The table lists volume per atom, band gap and density for 10 crystals that contain nitrogen, calculated with rVV10 in the unnamed plane-wave code.

| crystal | structure | volume per atom (Å³) | band gap (eV) | density (g/cm³) |
|---|---|---|---|---|
| BN | R3m | 9.1 | 4.082 | 2.269 |
| ZnH10C10N2F4 | P2_1/c | 9.6 | 2.612 | 1.922 |
| ScBN2 | Pmma | 10.4 | 0.494 | 3.350 |
| AlBN2 | Pmm2 | 11.3 | 2.614 | 2.407 |
| H4SeCN2 | P2_12_12 | 11.8 | 2.497 | 2.170 |
| H3C4S2NO | P-1 | 12.2 | 1.032 | 1.802 |
| Ti2N | rutile | 12.6 | 0.000 | 4.830 |
| Al2InB3N6 | P-6m2 | 13.6 | 0.000 | 2.895 |
| ReBrN | P-6m2 | 14.9 | 0.000 | 10.436 |
| Al2BrN | P-6m2 | 20.8 | 0.000 | 2.958 |

Crystals with a larger band gap tend to have a smaller volume per atom. Not every pair follows the rule. The band gap of H4SeCN2 is larger than that of ScBN2, 2.497 eV against 0.494 eV, yet its volume per atom, 11.8 Å³, is larger than that of ScBN2, 10.4 Å³.